Computed surface energy and electron affinity of films with (11-20) faces that contain sulfur

The table lists surface energy and electron affinity for 14 films with (11-20) faces that contain sulfur, all calculated with PBEsol in VASP.

| crystal | crystal structure | film | surface energy (J/m²) | electron affinity (eV) |
|---|---|---|---|---|
| Mg3Te2S(11-20) | P-3m1 | 6.0 Å | 0.709 | 4.5 |
| Zn3Hg2S5(11-20) | R3m | 5.9 Å | 0.350 | 4.2 |
| Mg3Hg2SeS4(11-20) | R3m | 8.2 Å | 0.396 | 4.2 |
| GeS(11-20) | R3m | 11.3 Å | 0.300 | 4.1 |
| Mg2ZnS3(11-20) | P-3m1 | 9.1 Å | 0.921 | 4.0 |
| Zn3Cd2S5(11-20) | R3m | 7.8 Å | 0.396 | 3.9 |
| Zn3Hg2SeS4(11-20) | R3m | 4.0 Å | 0.253 | 3.8 |
| SnPbTeS(11-20) | R3m | 4.3 Å | 0.233 | 3.5 |
| Mg2Zn3S5(11-20) | R3m | 7.7 Å | 0.521 | 3.4 |
| Be4CdSe2S3(11-20) | R3m | 7.2 Å | 0.411 | 3.4 |
| Zn4Se3S(11-20) | R3m | 3.9 Å | 0.344 | 3.3 |
| NaBiS2(11-20) | R-3m | 12.0 Å | 0.503 | 3.2 |
| BaS(11-20) | NiAs type | 8.7 Å | 0.616 | 2.1 |
| CsLuS2(11-20) | P6_3/mmc | 5.9 Å | 0.653 | 2.0 |

Of the crystals listed, Mg2ZnS3(11-20) had the highest surface energy, 0.921 J/m², and SnPbTeS(11-20) the lowest surface energy, 0.233 J/m². Sorting by surface energy gave no clear order in electron affinity. Crystals that contain magnesium, 4 in all, averaged 0.637 J/m² in surface energy, against 0.406 J/m² for the remaining ones.